Using MACE-MPA-0 as implemented in MACE, the Debye temperature, maximum zone-centre phonon frequency without LO shift and elastic constant C44 of 10 crystals of space group R3m were calculated. The results are shown below. Some of the crystals here exist only on paper, and calculations of this kind cannot show whether all of them can be made.

\begin{tabular}{lrrr}
\hline
crystal & elastic Debye temperature (K) & max. phonon at Γ, no LO shift (cm⁻¹) & C44 (GPa) \\
\hline
In7Sb3P4 & 208.61 & 316 & 16.22 \\
InB4Sb5 & 258.73 & 492 & 19.00 \\
CuGeAsSe & 235.27 & 256 & 19.75 \\
In2AsP & 241.96 & 290 & 20.63 \\
In5P4N & 278.74 & 510 & 24.83 \\
AlGa4As5 & 307.22 & 333 & 29.17 \\
Ga4InP5 & 362.82 & 362 & 34.76 \\
ZrNbSiN & 367.25 & 378 & 66.11 \\
Si6GeSnC6 & 637.90 & 813 & 68.74 \\
ZrCoSi2Ge2 & 404.76 & 383 & 84.04 \\
\hline
\end{tabular}

- The maximum zone-centre phonon frequency without LO shift ranges from 256 cm⁻¹ for CuGeAsSe to 813 cm⁻¹ for Si6GeSnC6.
- In general, the Debye temperature tends to be higher where the maximum zone-centre phonon frequency without LO shift is higher, though not in every case.
- For InB4Sb5 (maximum zone-centre phonon frequency without LO shift 492 cm⁻¹, Debye temperature 258.73 K) and Ga4InP5 (maximum zone-centre phonon frequency without LO shift 362 cm⁻¹, Debye temperature 362.82 K), the tendency fails: the higher maximum zone-centre phonon frequency without LO shift belongs to InB4Sb5, yet its Debye temperature is lower.
- For the 3 crystals in the table that contain arsenic, the mean maximum zone-centre phonon frequency without LO shift comes to 293 cm⁻¹. The remaining crystals have a mean of 465 cm⁻¹.